**Results: mean nearest-neighbour distance and surface energy for films with (10-10) faces**

I used SevenNet 0.13.0 with SevenNet-0 to calculate the mean nearest-neighbour distance and surface energy of the 9 films with (10-10) faces in this table.

| crystal | crystal structure | film | mean nearest-neighbour distance (Å) | surface energy (J/m²) |
|---|---|---|---|---|
| ZnS(10-10) | P6_3mc | 4.4 Å | 2.2125 | 0.70 |
| NiS(10-10) | NiAs type | 12.0 Å | 2.2964 | 0.14 |
| GaAs(10-10) | wurtzite | 17.5 Å | 2.4665 | 0.48 |
| HfMnGe(10-10) | P-62m | 22.6 Å | 2.5690 | 1.92 |
| ZrMoP(10-10) | P-62m | 17.9 Å | 2.5698 | 1.85 |
| CaGe2(10-10) | P6_3mc | 10.4 Å | 2.6797 | 0.64 |
| MgTe(10-10) | wurtzite | 15.8 Å | 2.7771 | 0.28 |
| MnBi(10-10) | NiAs type | 11.2 Å | 2.8418 | 0.62 |
| Sc2Pb(10-10) | P6_3/mmc | 8.9 Å | 3.0295 | 1.06 |

The surface energy ranges from 0.14 J/m² for NiS(10-10) to 1.92 J/m² for HfMnGe(10-10). There is no clear tendency linking mean nearest-neighbour distance and surface energy among these entries.